## Band gap and lattice parameter c of crystals of space group Cc

For 10 crystals of space group Cc, the table gives the band gap and lattice parameter c that PBE+D3(BJ) calculations in CP2K 2026.2 yield.

| crystal | band gap (eV) | c (Å) |
|---|---|---|
| Cu2GeSe3 | 0.000 | 6.859 |
| In5AsP3N | 0.000 | 7.029 |
| Cd3Se2S | 0.701 | 7.397 |
| Cd2SeS | 0.793 | 8.150 |
| SrSeS | 0.799 | 8.581 |
| Ga2Se3 | 0.995 | 6.678 |
| In2S3 | 1.447 | 7.388 |
| AlAgSeS | 1.575 | 6.654 |
| Ga2S3 | 1.684 | 7.031 |
| Al2S3 | 2.829 | 6.955 |

Knowing the lattice parameter c of a crystal in this table tells us little about its band gap. A similar lattice parameter c, 7.031 Å for Ga2S3 and 6.955 Å for Al2S3, does not bring a similar band gap. The values are 1.684 eV and 2.829 eV.